Ionisation energy, electron affinity and band gap of films with (0001) faces from calculation

Below are 12 films with (0001) faces. Their ionisation energy, electron affinity and band gap come from PBE0@PBE calculations carried out in GPAW. Before these calculations, the crystal structures had been relaxed with PBE.

| crystal | crystal structure | film | ionisation energy (eV) | electron affinity (eV) | band gap (eV) |
|---|---|---|---|---|---|
| SiGe(0001) | R-3m | 19.4 Å, H-capped | 5.19 | 3.18 | 2.0 |
| SiO2(0001) | P3_121 | 12.9 Å | 10.17 | 3.83 | 6.3 |
| GeO2(0001) | P3_221 | 7.7 Å | 10.02 | 4.93 | 5.1 |
| ZnSnO3(0001) | R-3 | 9.5 Å | 8.70 | 4.29 | 4.4 |
| GaP(0001) | R-3m | 6.4 Å | 5.69 | 2.40 | 3.3 |
| Ga2O3(0001) | R-3c | 4.5 Å | 7.89 | 3.21 | 4.7 |
| In2O3(0001) | R-3c | 4.9 Å | 7.20 | 3.93 | 3.3 |
| K3P(0001) | P6_3/mmc | 15.2 Å | 2.92 | 1.53 | 1.4 |
| In2S3(0001) | R-3c | 8.9 Å | 7.88 | 4.51 | 3.4 |
| Li3Sb(0001) | P6_3/mmc | 16.7 Å | 3.80 | 1.95 | 1.9 |
| YIn3O6(0001) | – | 10 Å, Y at the surface | 5.29 | 1.37 | 3.9 |
| MgSiO3(0001) | R-3 | 9.2 Å | 6.86 | 0.63 | 6.2 |

Of all entries, SiO2(0001) has the highest ionisation energy (10.17 eV) and K3P(0001) has the lowest (2.92 eV). Crystals with a higher ionisation energy mostly have a larger band gap as well. The tendency does not hold for ZnSnO3(0001) and MgSiO3(0001). Although ZnSnO3(0001) has the higher ionisation energy, 8.70 eV compared with 6.86 eV, its band gap of 4.4 eV is smaller than the 6.2 eV of MgSiO3(0001). The 7 crystals that contain oxygen have a mean ionisation energy of 8.02 eV, the others one of 5.10 eV.